# Maximum atomic spin moment and gap between filled and empty levels for a set of point defects in crystals that contain nitrogen

For 13 point defects in crystals that contain nitrogen, the maximum atomic spin moment and gap between filled and empty levels were calculated with HSE06@PBE, using GPAW 26.7.0. The values are given in the table below. The geometries were taken from an earlier relaxation with r2SCAN.

| crystal | crystal structure | defect | max. spin moment of an atom (μB) | gap between filled and empty levels (eV) |
|---|---|---|---|---|
| Al2GaN3 | Cm | Al vacancy (site 4 of 4), cell of 35 atoms | 0.247 | 0.65 |
| Al3Ga5N8 | P3m1 | Ga vacancy (site 5 of 5), cell of 47 atoms | 0.274 | 0.74 |
| AlGaB2N4 | Amm2 | N vacancy (next to 2 B), cell of 31 atoms | 0.064 | 0.98 |
| GaBN2 | P3m1 | Pb-doped, cell of 48 atoms | 0.156 | 1.09 |
| Al3InN4 | Pm | 6.25% C | 0.176 | 1.30 |
| BN | – | Sn-doped, sheet, cell of 32 atoms | 0.192 | 1.42 |
| Zn4Si3GeN8 | P1 | C-doped, cell of 32 atoms | 0.183 | 1.59 |
| B2PN | P3m1 | P vacancy, cell of 35 atoms | 0.148 | 1.60 |
| Ge2SiN4 | I-42d | N interstitial, cell of 29 atoms | 0.174 | 1.61 |
| Mg2SiGeN4 | I-4 | Si vacancy, cell of 39 atoms | 0.284 | 1.65 |
| Si2Ge3SnN8 | Pm | C-doped, cell of 28 atoms | 0.237 | 1.89 |
| NaH2N | Fddd | N interstitial, cell of 33 atoms | 0.181 | 2.72 |
| H4NF | P6_3mc | H vacancy (site 2 of 2), cell of 35 atoms | 0.343 | 4.31 |

Of the crystals listed, the H vacancy in H4NF has the largest maximum atomic spin moment, at 0.343 μB, and the N vacancy in AlGaB2N4 the smallest, at 0.064 μB. No consistent connection is found between the maximum atomic spin moment and the gap between filled and empty levels of the crystals listed. The mean maximum atomic spin moment is 0.140 μB among the 4 crystals that contain boron and 0.233 μB among those that do not.